Calculated values of work function and maximum atomic spin moment: films with (111) faces

For each of the 8 films with (111) faces below, the work function and maximum atomic spin moment were calculated with PBE, using VASP. Structural relaxation was carried out separately, with PBEsol, before these values were calculated.

```
crystal,crystal structure,film,work function (eV),max. spin moment of an atom (μB)
Mn3Ge(111),Cu3Au type,8.3 Å,4.50,2.244
Fe3Ge(111),Cu3Au type,6.2 Å,4.72,2.285
MnNi3(111),–,"8 Å, Ni at the surface",4.80,3.556
AlFe3(111),Cu3Au type,6.2 Å,4.86,2.225
Co3Mo(111),Cu3Au type,6.1 Å,5.02,0.621
Ni(111),fcc,10.0 Å,5.06,0.648
MnPt3(111),–,"9 Å, Mn at the surface",5.20,3.912
Fe2Ni3Pt3(111),–,"8 Å, Pt at the surface",5.34,2.914
```

The maximum atomic spin moment is largest for MnPt3(111), at 3.912 μB, and smallest for Co3Mo(111), at 0.621 μB. The work function and the maximum atomic spin moment do not appear to be related in any consistent way here. The 3 crystals that contain manganese have a mean maximum atomic spin moment of 3.237 μB. For the remainder the mean is 1.739 μB.